We calculated the maximum gap near the Fermi level and maximum atomic spin moment of 9 point defects in crystals that contain oxygen with PBEsol, using VASP, and the results are given below.

```json
[
  {"crystal": "CaTiGeO5", "crystal structure": "C2/c", "defect": "Ga-doped, cell of 32 atoms", "max. gap near the Fermi level (eV)": 2.751, "max. spin moment of an atom (μB)": 0.142},
  {"crystal": "LiInO2", "crystal structure": "I4_1/amd", "defect": "Li vacancy, +1.2% biaxial strain in the (001) plane, cell of 31 atoms", "max. gap near the Fermi level (eV)": 1.866, "max. spin moment of an atom (μB)": 0.132},
  {"crystal": "Y2Mn2O7", "crystal structure": "Fd-3m", "defect": "Mn vacancy, cell of 43 atoms", "max. gap near the Fermi level (eV)": 0.617, "max. spin moment of an atom (μB)": 2.689},
  {"crystal": "ZrO2", "crystal structure": "Pca2_1", "defect": "In-doped, cell of 24 atoms", "max. gap near the Fermi level (eV)": 3.822, "max. spin moment of an atom (μB)": 0.118},
  {"crystal": "K3NdP2O8", "crystal structure": "P2_1/m", "defect": "O vacancy (site 3 of 6), cell of 27 atoms", "max. gap near the Fermi level (eV)": 0.920, "max. spin moment of an atom (μB)": 2.847},
  {"crystal": "ZrMnO3", "crystal structure": "R3c", "defect": "Zr-on-Mn antisite, cell of 40 atoms", "max. gap near the Fermi level (eV)": 1.048, "max. spin moment of an atom (μB)": 4.262},
  {"crystal": "ZrHfSi2O8", "crystal structure": "I-4m2", "defect": "Zr vacancy, cell of 47 atoms", "max. gap near the Fermi level (eV)": 4.427, "max. spin moment of an atom (μB)": 0.265},
  {"crystal": "Si2N2O", "crystal structure": "Cmc2_1", "defect": "H-doped, cell of 60 atoms", "max. gap near the Fermi level (eV)": 2.912, "max. spin moment of an atom (μB)": 0.182},
  {"crystal": "Li8SnO6", "crystal structure": "R-3", "defect": "6.25% Pb", "max. gap near the Fermi level (eV)": 1.479, "max. spin moment of an atom (μB)": 0.293}
]
```

A larger maximum atomic spin moment tended to go with a smaller maximum gap near the Fermi level. This did not hold for the Zr vacancy in ZrHfSi2O8 and the Li vacancy in LiInO2. The Zr vacancy in ZrHfSi2O8 had a larger maximum atomic spin moment (0.265 μB, against 0.132 μB for the Li vacancy in LiInO2), and yet its maximum gap near the Fermi level was larger: 4.427 eV against 1.866 eV. The tendency also failed for the Zr-on-Mn antisite in ZrMnO3 and the Mn vacancy in Y2Mn2O7. Here the Zr-on-Mn antisite in ZrMnO3 was the crystal with the larger maximum atomic spin moment, 4.262 μB compared with 2.689 μB, and still its maximum gap near the Fermi level was larger than that of the Mn vacancy in Y2Mn2O7: 1.048 eV against 0.617 eV. The smallest maximum atomic spin moment in the table belonged to In-doped ZrO2 (0.118 μB), the largest to the Zr-on-Mn antisite in ZrMnO3 (4.262 μB).